The table lists electron affinity and minimum direct gap for 12 films that contain cadmium, calculated with AM05 in SIESTA 5.4.2.

```
crystal,crystal structure,film,electron affinity (eV),minimum direct gap (eV)
Cd2Si2SbP3(11-20),–,"8 Å, Sb at the surface",4.21,0.6
Cd2Si2AsP3(11-20),–,"8 Å, As at the surface",4.44,0.7
CdSiP2(11-20),–,"8 Å, P at the surface",4.54,0.7
Cd3Hg3Te2S4(11-20),–,"7 Å, S at the surface",4.76,0.8
Cd3Hg3Te2Se4(11-20),–,"7 Å, Se at the surface",4.47,1.0
CdHgTeSe(11-20),R3m,6.7 Å,3.92,1.2
HgCdTe2(11-20),–,"7 Å, Te at the surface",3.79,1.3
MgCd2HgSe4(010),Cm,10.7 Å,4.32,1.4
Cd3TeSeS(010),Cm,8.7 Å,3.99,1.7
Cd2SeS(11-20),R3m,6.3 Å,3.93,1.8
Zn3Cd2S5(11-20),R3m,7.8 Å,3.75,2.4
ZnCd2SeS2(11-20),P3m1,4.1 Å,3.34,2.5
```

The minimum direct gap ranges from 0.6 eV for Cd2Si2SbP3(11-20) to 2.5 eV for ZnCd2SeS2(11-20). Sorting by electron affinity roughly reverses the order by minimum direct gap: the larger the electron affinity, the smaller the minimum direct gap, on the whole. Exceptions exist, among them Cd3Hg3Te2S4(11-20) and Cd2Si2SbP3(11-20). The electron affinity of Cd3Hg3Te2S4(11-20) is larger (4.76 eV versus 4.21 eV), while its minimum direct gap is larger (0.8 eV versus 0.6 eV). The crystals HgCdTe2(11-20) and Zn3Cd2S5(11-20) have nearly the same electron affinity, 3.79 eV and 3.75 eV, but clearly different minimum direct gaps, 1.3 eV and 2.4 eV.